# Calculated elastic constant C12 and density of crystals of two elements

The following table contains calculated values of elastic constant C12 and density for 8 crystals of two elements. The calculations were carried out in SIESTA with PBEsol+D3. The mean atomic mass is not calculated in the same way as the other columns. It is obtained from the formula alone.

```
crystal     structure  C12 (GPa)  mean atomic mass (u)  density (g/cm³)
Li2S     antifluorite      23.14                    15             1.71
MgCl2       CdI2 type      18.73                    32             2.43
Cu2O            Pn-3m     130.36                    48             6.38
MgBr2       CdI2 type      18.74                    61             3.95
CdO       zinc blende     107.74                    64             6.57
Ag2O            Pn-3m      92.14                    77             7.33
InSb      zinc blende      36.43                   118             5.69
Au2O            Pn-3m     123.46                   137            13.17
```

In general, the density tends to be higher where the elastic constant C12 is higher. This is a tendency, not a strict rule. The trend does not hold everywhere. Compared with Ag2O, Cu2O has a higher elastic constant C12 (130.36 GPa against 92.14 GPa), but its density is lower (6.38 g/cm³ against 7.33 g/cm³).